**Films that contain tungsten and their calculated density of states near the Fermi level, work function and mean nearest-neighbour distance**

Below are calculated values of the density of states near the Fermi level, work function and mean nearest-neighbour distance for 11 films that contain tungsten, obtained with PBEsol in the unnamed code.

| crystal | crystal structure | film | DOS within 0.2 eV of the Fermi level (states/eV per atom) | work function (eV) | mean nearest-neighbour distance (Å) |
|---|---|---|---|---|---|
| ScWO4(010) | Cmmm | 13.9 Å | 0.440 | 4.41 | 1.963 |
| W2B(101) | I4/mcm | 3.6 Å | 0.704 | 4.16 | 2.163 |
| NbWO4(100) | – | 10 Å, O at the surface | 0.453 | 4.63 | 1.955 |
| Ta2Nb3WC3(11-20) | – | 9 Å, W at the surface | 0.743 | 3.81 | 2.116 |
| Nb3W3S2O10(100) | – | 10 Å, S at the surface | 0.532 | 4.86 | 2.033 |
| W3Si5Ge(100) | Fmm2 | 6.8 Å | 0.705 | 4.42 | 2.530 |
| Zr3TaW2C6(11-20) | – | 9 Å, Ta at the surface | 0.497 | 3.70 | 2.153 |
| TaNb2WO8(010) | Cmm2 | 10.5 Å | 0.400 | 4.20 | 1.954 |
| TaW(100) | – | 8 Å, Ta at the surface | 0.987 | 4.10 | 2.668 |
| Ta2WCN2(010) | Amm2 | 8.8 Å | 0.474 | 4.28 | 2.142 |
| Nb2W(001) | I4/mmm | 9.7 Å | 1.321 | 3.92 | 2.731 |

Across the table, the density of states near the Fermi level ranges from 0.400 states/eV per atom for TaNb2WO8(010) to 1.321 states/eV per atom for Nb2W(001). On the whole, crystals with a higher density of states near the Fermi level also tend to have a larger mean nearest-neighbour distance, although the trend is not without exceptions. Ta2Nb3WC3(11-20) and W2B(101) run against this tendency. Although the density of states near the Fermi level of Ta2Nb3WC3(11-20) is higher, 0.743 states/eV per atom as against 0.704 states/eV per atom, its mean nearest-neighbour distance (2.116 Å) is smaller than that of W2B(101) (2.163 Å).